### Calculated outward shift of the neighbours, gap between filled and empty levels and defect formation energy for point defects in crystals that contain lead

Each of the 7 point defects in crystals that contain lead in the table was calculated with r2SCAN in VASP 6.6.1, and the columns give the outward shift of the neighbours, gap between filled and empty levels and defect formation energy that came out.

| crystal | crystal structure | defect | mean outward shift of neighbours (Å) | gap between filled and empty levels (eV) | defect formation energy (eV) |
|---|---|---|---|---|---|
| ZrTiPb2O6 | P4mm | O vacancy (next to 2 Ti), cell of 29 atoms | 0.2 | 0.553 | 5.05 |
| Pb4Se3S | P4/mmm | S vacancy, cell of 31 atoms | 0.0 | 0.000 | 2.54 |
| Pb5Se2S3 | R-3m | Pb vacancy (site 2 of 3), cell of 29 atoms | 0.1 | 0.000 | 2.50 |
| Pb2SeS | P4/mmm | Se vacancy, cell of 31 atoms | -0.1 | 0.000 | 2.40 |
| MgPb3Se4 | R-3m | Pb vacancy (site 2 of 2), cell of 31 atoms | 0.0 | 0.000 | 2.34 |
| SnPbSeS | Pmm2 | S vacancy, cell of 31 atoms | -0.1 | 0.175 | 1.67 |
| HgPbTeS | R3m | S vacancy, cell of 31 atoms | -0.2 | 0.102 | 1.00 |

If you compare two crystals from the table, the one with the higher defect formation energy usually also has the larger outward shift of the neighbours. An example that breaks the trend is the S vacancy in Pb4Se3S, which has a higher defect formation energy than the Pb vacancy in Pb5Se2S3 (2.54 eV and 2.50 eV) but an outward shift of the neighbours that is smaller (0.0 Å and 0.1 Å). The defect formation energy spans the range from 1.00 eV for the S vacancy in HgPbTeS to 5.05 eV for the O vacancy in ZrTiPb2O6. All defects here carry no charge. Their energies are given for atoms exchanged with the pure elements.